Below are the volume per atom, formation energy and elastic constant C44 of 6 crystals of space group P4/mmm. All values come from calculations with AM05 in VASP.

```
crystal  volume per atom (Å³)  formation energy (eV/atom)  C44 (GPa)
TaVC2                    10.0                     -0.5202      186.0
In2Pd                    20.8                     -0.3628       16.0
SrMgTe2                  32.0                     -1.1243       16.3
HfNbC2                   11.5                     -0.8114      185.3
In2Ir                    19.9                     -0.1015       35.0
HfTaC2                   11.5                     -0.8459      193.7
```

The volume per atom and the elastic constant C44 tend to move in opposite directions: crystals with a larger volume per atom mostly show a lower elastic constant C44. The tendency does not hold for SrMgTe2 and In2Pd. Of the two, SrMgTe2 has the larger volume per atom (32.0 Å³ against 20.8 Å³), while its elastic constant C44 is higher: 16.3 GPa against 16.0 GPa.